We calculated the mean nearest-neighbour distance, ionisation energy and effective electron mass of 9 single layers. The method was PBE. The calculations ran in Quantum ESPRESSO.

\begin{tabular}{lrrr}
\hline
crystal & mean nearest-neighbour distance (Å) & ionisation energy (eV) & electron mass (mₑ) \\
\hline
GaInTe2 & 2.68 & 5.4 & 0.134 \\
Bi2S3 & 2.80 & 6.5 & 0.152 \\
CdBr2 & 2.82 & 7.3 & 0.383 \\
ZnCl2 & 2.49 & 7.9 & 0.438 \\
PbO & 2.35 & 4.5 & 0.451 \\
CdCl2 & 2.67 & 8.0 & 0.479 \\
CdF2 & 2.28 & 8.8 & 0.554 \\
HgCl2 & 2.55 & 7.7 & 0.659 \\
AlCl3 & 2.34 & 8.0 & 0.660 \\
\hline
\end{tabular}

No crystal in the table has an effective electron mass above that of AlCl3, which is 0.660 mₑ. No crystal has one below that of GaInTe2, which is 0.134 mₑ. Crystals with a larger effective electron mass mostly have a smaller mean nearest-neighbour distance. Compare CdBr2 with GaInTe2. CdBr2 has an effective electron mass of 0.383 mₑ, GaInTe2 one of 0.134 mₑ. Still, CdBr2 has a larger mean nearest-neighbour distance, with 2.82 Å against 2.68 Å. Split the table into two groups. The 4 crystals that contain chlorine have a mean effective electron mass of 0.559 mₑ. The rest have a mean of 0.335 mₑ.